# Silver-doped crystals compared by distance to the site's neighbours, maximum gap near the Fermi level and change in volume per atom

Calculations with r2SCAN+rVV10 in the unnamed code provide the distance to the site's neighbours, maximum gap near the Fermi level and change in volume per atom of the 6 silver-doped crystals shown in the table below.

\begin{tabular}{lrrrrr}
\hline
crystal & crystal structure & defect & mean distance to neighbours (Å) & max. gap near the Fermi level (eV) & change in volume (\%) \\
\hline
SiO2 & Ibam & Ag-doped, cell of 54 atoms & 1.974 & 4.48 & 0.34 \\
LiAuF6 & R-3 & Ag-doped, cell of 32 atoms & 1.894 & 1.49 & -0.62 \\
SrTiO3 & I4/mcm & Ag-doped, cell of 40 atoms & 2.031 & 0.94 & 1.06 \\
GaAs & wurtzite & Ag-doped, cell of 36 atoms & 2.513 & 0.73 & 0.42 \\
GaSb & zinc blende & Ag-doped, cell of 32 atoms & 2.651 & 0.36 & 0.04 \\
Cu2ZnSnS4 & I-42m & Ag-doped, cell of 40 atoms & 2.493 & 0.33 & 1.42 \\
\hline
\end{tabular}

Within this set, the largest maximum gap near the Fermi level belongs to Ag-doped SiO2 (4.48 eV), while the smallest maximum gap near the Fermi level is found for Ag-doped Cu2ZnSnS4 (0.33 eV). In general, the distance to the site's neighbours decreases as the maximum gap near the Fermi level increases, although the correspondence is not strict. Ag-doped SiO2 departs from this trend. Its maximum gap near the Fermi level is larger than that of Ag-doped LiAuF6 (4.48 eV against 1.49 eV), yet its distance to the site's neighbours is larger (1.974 Å against 1.894 Å).